VASP 6.6.1 was used to compute the longitudinal speed of sound, density of states near the Fermi level and transverse speed of sound of 6 crystals of space group Cmmm with r2SCAN. The table collects the results.

```
crystal  longitudinal speed of sound (km/s)  DOS within 0.2 eV of the Fermi level (states/eV per atom)  transverse speed of sound (km/s)
VMo                                    6.25                                                        0.9                              2.91
NbAl6Mo                                7.66                                                        0.4                              4.62
AuPd3                                  4.07                                                        1.4                              1.66
AgPd3                                  4.49                                                        1.1                              2.12
LuWO4                                  5.87                                                        0.4                              3.01
ScWO4                                  7.04                                                        0.3                              3.65
```

The density of states near the Fermi level ranges from 0.3 states/eV per atom for ScWO4 up to 1.4 states/eV per atom for AuPd3. As a rule, the transverse speed of sound goes down as the density of states near the Fermi level goes up. It is a tendency, not a law. Not every crystal fits. NbAl6Mo has a higher density of states near the Fermi level than ScWO4, 0.4 states/eV per atom against 0.3 states/eV per atom. Yet its transverse speed of sound is higher, 4.62 km/s against 3.65 km/s.